**Calculated elastic constant C33, Poisson's ratio and mean nearest-neighbour distance for a set of crystals of space group P4/mmm**

The following table summarizes calculated elastic constant C33, Poisson's ratio and mean nearest-neighbour distance for 6 crystals of space group P4/mmm. The calculations employed PBEsol as implemented in VASP.

```
crystal,C33 (GPa),Poisson's ratio,mean nearest-neighbour distance (Å)
ZnPt,243,0.338,2.653
Ti2NiW,276,0.352,2.645
CdPtS2,238,0.353,2.578
ZrAlC2,331,0.270,2.213
Sr2HfTiO6,360,0.245,2.137
RbHf2GaO6,393,0.274,2.063
```

The data indicate an inverse tendency: where the elastic constant C33 is higher, the Poisson's ratio is mostly lower. One departure from the trend concerns Ti2NiW and ZnPt: the elastic constant C33 of Ti2NiW is higher (276 GPa versus 243 GPa), yet its Poisson's ratio (0.352) is higher than that of ZnPt (0.338). The highest Poisson's ratio in the table, 0.353, belongs to CdPtS2, and the lowest, 0.245, to Sr2HfTiO6.